**Density of states near the Fermi level and defect formation energy for a set of point defects in crystals that contain selenium**

The table lists the density of states near the Fermi level and defect formation energy of 11 point defects in crystals that contain selenium, calculated with PBE+D3(BJ) in the unnamed code.

```
crystal         crystal structure                                                      defect  DOS within 0.4 eV of the Fermi level (states/eV per atom)  defect formation energy (eV)
ZrSe3                      P2_1/m                           Se interstitial, cell of 33 atoms                                                        0.2                         1.569
Hf3Sn3Te4Se2S6                 P3                           Se interstitial, cell of 37 atoms                                                        0.2                         0.313
AuSe                         C2/m           Se-on-Au antisite (2-fold site), cell of 36 atoms                                                        0.2                         0.460
SiGe2SnSe4S4                   Pm  Sn-on-S antisite (next to 2 Ge and 1 Si), cell of 24 atoms                                                        0.2                         0.276
ZrHfTe2Se2                   P3m1                         Zr-on-Hf antisite, cell of 24 atoms                                                        0.2                        -0.144
Hf2TeSe2S                    P3m1                           Hf interstitial, cell of 25 atoms                                                        0.3                        -1.123
TiSe2                   CdI2 type                                Se vacancy, cell of 26 atoms                                                        0.4                         0.721
TaMoSe4                     P-6m2                           Ta interstitial, cell of 25 atoms                                                        0.4                         0.868
TiTaSe4                     P-6m2                         Ti-on-Ta antisite, cell of 24 atoms                                                        0.6                        -0.483
Ta3NbSeS7                    P3m1                   S vacancy (site 5 of 7), cell of 35 atoms                                                        0.6                         3.013
Nb3VSe8                      P3m1            V-on-Nb antisite (site 3 of 3), cell of 36 atoms                                                        0.6                         0.560
```

No clear connection between the density of states near the Fermi level and the defect formation energy can be read from this table. Averaged over the 3 crystals that contain tellurium, the defect formation energy comes to -0.318 eV, compared with 0.873 eV for the rest. The defects are neutral, and their energies are for atoms exchanged with the pure elements.